Below are the change in volume per atom and distance to the site's neighbours of 6 oxygen-doped crystals. All values were calculated at the PBE level with the unnamed plane-wave code.

| crystal | crystal structure | defect | change in volume (%) | mean distance to neighbours (Å) |
|---|---|---|---|---|
| NaGe2N3 | Cmc2_1 | O-doped, cell of 36 atoms | 1.7 | 1.895 |
| Si3Ge3N8 | Cc | O-doped, cell of 28 atoms | 1.6 | 1.917 |
| Sn3N4 | P31c | O-doped, cell of 28 atoms | 1.3 | 2.129 |
| CrN | I4/mmm | O-doped, cell of 32 atoms | 0.6 | 2.137 |
| ZrNbN2 | P-6m2 | O-doped, cell of 36 atoms | 0.2 | 2.298 |
| YSc4InN6 | C2 | O-doped, cell of 36 atoms | −0.2 | 2.363 |

Without exception, a crystal placed higher by change in volume per atom is placed lower by distance to the site's neighbours. Of the crystals listed, O-doped YSc4InN6 has the largest distance to the site's neighbours, at 2.363 Å, while O-doped NaGe2N3 has the smallest, at 1.895 Å.